### Computed change in volume per atom and distance to the site's neighbours of point defects in crystals that contain silicon

For 9 point defects in crystals that contain silicon, the table gives change in volume per atom and distance to the site's neighbours. The values come from PBEsol calculations run in Quantum ESPRESSO.

\begin{tabular}{lrrrr}
\hline
crystal & crystal structure & defect & change in volume (\%) & mean distance to neighbours (Å) \\
\hline
SiGe7 & C2/m & 7.14\% Sb & 4.047 & 2.655 \\
PdPtSi2 & P2\_1/m & 25\% Ge, −3\% biaxial strain in the (010) plane & 1.586 & 2.626 \\
Pd2Si & P-62m & 11.1\% Ga & 0.694 & 2.520 \\
NiSi & Pnma & 12.5\% As & 2.137 & 2.464 \\
Si5Ge2 & R-3m & 8.33\% Ga & 0.034 & 2.389 \\
CoSi2 & fluorite & 12.5\% Ge & 1.779 & 2.343 \\
Si7Sn & P-4m2 & B-doped, cell of 32 atoms & -2.885 & 2.079 \\
TiSiO4 & Cmmm & 12.5\% F & 2.212 & 2.051 \\
Si3C & R3m & 25\% B & 3.842 & 2.004 \\
\hline
\end{tabular}

Across these crystals, knowing the distance to the site's neighbours says little about the change in volume per atom. The largest change in volume per atom in the table belongs to SiGe7 with 7.14% Sb, at 4.047 %, and the smallest to B-doped Si7Sn, at -2.885 %.